Using PBEsol in CP2K 2026.2, we calculated the maximum atomic spin moments of 19 crystals of three elements, and the results are collected in the table below. The structures used here come from an earlier relaxation with PBE, a different method from the one used for the values. The mean atomic mass in the table is not a calculated result, but follows directly from each formula.

| crystal | mean atomic mass (u) | max. spin moment of an atom (μB) |
|---|---|---|
| MnCoBi4 (P2/m) | 158.3 | 3.64 |
| TaCoMo (P3m1) | 111.9 | 1.67 |
| La3MnBr3 (Pm-3m) | 101.6 | 3.80 |
| Zn2CrTe3 (Imm2) | 94.3 | 4.18 |
| Fe6TeSe5 (R32) | 71.5 | 2.93 |
| Mn6TeSe5 (R32) | 71.0 | 4.44 |
| Nb3Co8Mo (P-4m2) | 70.5 | 0.00 |
| MnCuSe2 (R-3m) | 69.1 | 4.39 |
| MgMn2Se3 (Cmcm) | 61.8 | 4.52 |
| LaFeO3 (R-3c) | 48.6 | 3.92 |
| MnZnS2 (Cm) | 46.1 | 4.57 |
| TiMnN (I-4m2) | 38.9 | 3.03 |
| Ga2CuO4 (spinel) | 38.1 | 0.00 |
| CeB2C2 (P4/mbm) | 37.2 | 0.00 |
| ZrVH3 (Cmcm) | 29.0 | 0.67 |
| Fe3PO7 (R3m) | 28.2 | 4.20 |
| MgNiF4 (Cmmm) | 26.5 | 1.72 |
| FeBC (P6_3mc) | 26.2 | 2.63 |
| Li8CoO6 (P6_3cm) | 14.0 | 3.02 |

In this table, the maximum atomic spin moment does not rise or fall in any consistent way with the mean atomic mass. Although Mn6TeSe5 and Nb3Co8Mo barely differ in mean atomic mass (71.0 u and 70.5 u), their maximum atomic spin moment is clearly different (4.44 μB and 0.00 μB).